Each of the 13 films with (101) faces in the table was calculated with PBE in GPAW 26.7.0, and the table gives the resulting work function and density of states near the Fermi level. All crystals were first relaxed with PBEsol, and the calculations were then performed on the relaxed structures.

```
crystal        crystal structure                    film  work function (eV)  DOS within 0.2 eV of the Fermi level (states/eV per atom)
Hg(101)                   I4/mmm                  12.5 Å                4.37                                                      0.246
YB2C2(101)                P4/mbm                   5.8 Å                3.49                                                      0.335
TaP4(101)                 P4/mmm                   5.4 Å                4.68                                                      0.441
BaCu2As2(101)             I4/mmm                   7.9 Å                4.29                                                      0.458
TiH2(101)                 I4/mmm                   7.6 Å                4.09                                                      0.514
ZnIn2(101)                I4/mcm                   6.3 Å                4.05                                                      0.518
HfWO4(101)                P4/mmm                   8.6 Å                3.95                                                      0.524
Ni2B(101)                 I4/mcm                   8.0 Å                4.87                                                      0.617
BaRu2As2(101)             I4/mmm                  11.8 Å                4.19                                                      0.649
FeNi(101)                 P4/mmm                  12.1 Å                4.97                                                      0.790
Co2Sn3Bi(101)                  –  8 Å, Bi at the surface                4.03                                                      0.817
FePt(101)                 P4/mmm                  10.9 Å                5.05                                                      0.819
Zr2Fe(101)                I4/mcm                  10.4 Å                3.73                                                      1.204
```

The work function and the density of states near the Fermi level vary largely independently of one another across the table. The largest work function in the table belongs to FePt(101) (5.05 eV), the smallest to YB2C2(101) (3.49 eV).